The table below lists the band gap, formation energy, volume per atom and density of 12 crystals of four elements, all calculated with MS2 in VASP.

| crystal | band gap (eV) | formation energy (eV/atom) | volume per atom (Å³) | density (g/cm³) |
|---|---|---|---|---|
| HfTiCN (P4/mmm) | 0.00 | -1.43 | 10.86 | 9.647 |
| Ca3Ag3SbP2 (P-6) | 0.00 | -0.71 | 21.40 | 5.410 |
| Al2B2PN3 (Pmm2) | 0.00 | -0.67 | 9.47 | 3.257 |
| KNdMgHg (F-43m) | 0.00 | 0.10 | 31.98 | 5.300 |
| CsSnI2Br (P4/mmm) | 0.26 | -1.16 | 45.00 | 4.320 |
| KLiNb2O6 (R32) | 2.14 | -2.63 | 11.96 | 4.552 |
| Cs2Y2S3O (Pm) | 2.33 | -2.16 | 26.81 | 4.304 |
| Na2TaNbO6 (R-3) | 2.51 | -2.63 | 11.94 | 5.782 |
| KNaNiF6 (F-43m) | 2.80 | -2.24 | 13.39 | 3.234 |
| Sr2NbAlO6 (Fm-3m) | 3.09 | -3.14 | 11.93 | 5.442 |
| BaZr2PbO6 (P4mm) | 3.25 | -3.05 | 14.62 | 7.073 |
| RbNaBeF4 (P6_3) | 6.73 | -3.02 | 16.34 | 2.809 |

A similar formation energy, -3.05 eV/atom for BaZr2PbO6 and -3.02 eV/atom for RbNaBeF4, does not mean a similar band gap here: the values are 3.25 eV and 6.73 eV. The band gap tends to run against the formation energy, being smaller for most crystals whose formation energy is higher. RbNaBeF4 and Sr2NbAlO6 run against this tendency. Although the formation energy of RbNaBeF4 is higher, -3.02 eV/atom as against -3.14 eV/atom, its band gap (6.73 eV) is larger than that of Sr2NbAlO6 (3.09 eV). For the 3 crystals that contain sodium, the mean band gap comes to 4.01 eV, and for the rest it comes to 1.23 eV.

These calculations do not establish that all the crystals can be made, and some of them exist only on paper.